For 8 point defects in crystals that contain silicon, the change in volume per atom and substitution energy were calculated with r2SCAN+SOC, using the unnamed code, and are collected in the table that follows.

```
crystal     crystal structure                      defect  change in volume (%)  substitution energy (eV)
Zn2Si2As3P                 C2   S-doped, cell of 32 atoms                  0.35                      0.81
BaSi2               CdI2 type  Ta-doped, cell of 27 atoms                 -2.14                      3.19
Y5Si3                P6_3/mcm  Hf-doped, cell of 32 atoms                 -1.66                      0.59
Zr2TaSiC4                P3m1  Ga-doped, cell of 32 atoms                  1.04                     -0.01
GaCuSiSe4                 I-4  Zn-doped, cell of 35 atoms                  0.09                      0.57
NiSi2                fluorite  Pt-doped, cell of 48 atoms                  0.40                     -1.32
YSi2                 I4_1/amd  Ga-doped, cell of 54 atoms                  0.20                     -0.42
WSi2                   I4/mmm  Sb-doped, cell of 48 atoms                  2.42                      7.89
```

No clear tendency links the substitution energy with the change in volume per atom in this set of crystals. The substitution energy ranges from -1.32 eV for Pt-doped NiSi2 to 7.89 eV for Sb-doped WSi2. All defects considered here are neutral. Their energies are given for atoms exchanged with the pure elements.